Below you'll find degree of spin polarisation near the Fermi level and maximum atomic spin moment for 6 crystals that contain cobalt. These are calculated values (SCAN, run in VASP). The structures themselves come from an earlier relaxation with PBEsol, not with the method used here.

| crystal | structure | degree of spin polarisation (%) | max. spin moment of an atom (μB) |
|---|---|---|---|
| Co2Ni | I4/mcm | 73 | 1.99 |
| InCoAgPd3 | P3m1 | 71 | 2.17 |
| Fe5Co2NiPd2 | Amm2 | 61 | 3.14 |
| CoAg | WC type | 46 | 1.94 |
| VCo2Ir2Ge | P-6m2 | 11 | 1.69 |
| CoNiRu | P2_1/m | 10 | 1.76 |

Fe5Co2NiPd2 has the largest maximum atomic spin moment in the table (3.14 μB), and VCo2Ir2Ge has the smallest maximum atomic spin moment (1.69 μB). Crystals with a larger maximum atomic spin moment mostly have a higher degree of spin polarisation near the Fermi level as well, though not in every case. A case that breaks the pattern is Fe5Co2NiPd2. Its maximum atomic spin moment is larger than that of Co2Ni (3.14 μB vs. 1.99 μB), and still its degree of spin polarisation near the Fermi level is lower, 61 % against 73 % for Co2Ni.

Keep in mind that calculations like these don't tell you whether all of these crystals can actually be made. Some of them exist only on paper.